Films that contain calcium: calculated minimum direct gap and ionisation energy

In this example we consider 15 films that contain calcium. For each of them the minimum direct gap and ionisation energy were calculated at the PBEsol level using VASP 6.6.1, and the results are collected in the following table.

```
crystal          crystal structure                    film  minimum direct gap (eV)  ionisation energy (eV)
Ca3Cl2F4(111)                    –  9 Å, Cl at the surface                      5.6                     8.5
CaLi2GeO4(100)               I-42m                  12.8 Å                      3.6                     7.1
CaH2(010)                     Pnma                   5.3 Å                      3.2                     4.3
SrCaH4(010)                      –  14 Å, H at the surface                      2.8                     3.9
SrCaO4(100)                   I422                   9.7 Å                      2.6                     3.8
CaAlInO4(11-20)                R3m                   8.5 Å                      2.0                     5.0
Ca2SnO4(100)                  Pbam                   8.6 Å                      1.8                     5.6
CaMg2Sb2(0001)               P-3m1                   7.5 Å                      1.6                     4.0
Ca2BrN(11-20)                 R-3m                   7.3 Å                      1.3                     3.1
SrCaO2(11-20)                P-6m2                   8.5 Å                      1.1                     2.4
CaCd2Sb2(10-11)                  –  7 Å, Ca at the surface                      0.7                     4.5
CaAlAs(11-20)                 P3m1                   7.9 Å                      0.5                     3.3
CaAgSb(010)                   Pnma                   6.8 Å                      0.4                     4.2
SrCaSn(010)                   Pnma                  10.3 Å                      0.3                     3.0
Ca4P2O(100)                 I4/mmm                  11.1 Å                      0.2                     2.9
```

There is a general tendency for the ionisation energy to be higher where the minimum direct gap is larger. Not every crystal fits this picture. For SrCaO4(100) the minimum direct gap is 2.6 eV, which is larger than the 0.7 eV of CaCd2Sb2(10-11), but for CaCd2Sb2(10-11) the ionisation energy is 4.5 eV, and that of SrCaO4(100), 3.8 eV, is lower. Another exception is found when Ca2BrN(11-20) is compared with CaAgSb(010). The minimum direct gap of Ca2BrN(11-20) is larger, at 1.3 eV compared with 0.4 eV for CaAgSb(010), but its ionisation energy of 3.1 eV is lower than the value of 4.2 eV for CaAgSb(010). Averaged over the 4 crystals that contain strontium, the ionisation energy comes to 3.3 eV, compared with 4.8 eV for the others. The ionisation energy ranges from 2.4 eV for SrCaO2(11-20) to 8.5 eV for Ca3Cl2F4(111).